## Table: formation energy, volume per atom and density of crystals of space group Fmmm

Here we look at 14 crystals of space group Fmmm. For each one the table gives formation energy, volume per atom and density, calculated with MACE-MPA-0 using MACE.

| crystal | formation energy (eV/atom) | volume per atom (Å³) | density (g/cm³) |
|---|---|---|---|
| W2Mo | -0.003 | 15.913 | 16.127 |
| Ag2W3 | 0.289 | 16.756 | 15.207 |
| VW2 | -0.072 | 15.418 | 15.029 |
| WMo2 | 0.001 | 15.799 | 13.164 |
| MnFe4Co6Ni4Pd | -0.002 | 11.655 | 8.665 |
| CdSnPb | 0.052 | 28.217 | 8.598 |
| TaAlN2O | -1.044 | 11.796 | 7.093 |
| Cs2Pd3Se4 | -0.763 | 30.153 | 5.513 |
| CsSnPbI5 | -0.974 | 44.815 | 5.064 |
| CsSnPbBr5 | -1.280 | 37.489 | 4.753 |
| CsSnPbCl5 | -1.463 | 33.401 | 3.953 |
| Cs3Rb3Br2O2 | -1.364 | 37.076 | 3.793 |
| HfGeO4 | -2.571 | 26.522 | 3.288 |
| ZrSiO4 | -3.057 | 24.407 | 2.079 |

On the whole, a higher formation energy goes with a higher density in this table. A few crystals may not follow this. Not every pair fits. Compare CdSnPb (formation energy 0.052 eV/atom, density 8.598 g/cm³) with W2Mo (formation energy -0.003 eV/atom, density 16.127 g/cm³). The formation energy is higher for CdSnPb, and yet the density is lower. The formation energy is highest for Ag2W3 (0.289 eV/atom) and lowest for ZrSiO4 (-3.057 eV/atom). Of the crystals in the table, 4 contain oxygen. These have a mean formation energy of -2.009 eV/atom. The other crystals have a mean of -0.421 eV/atom.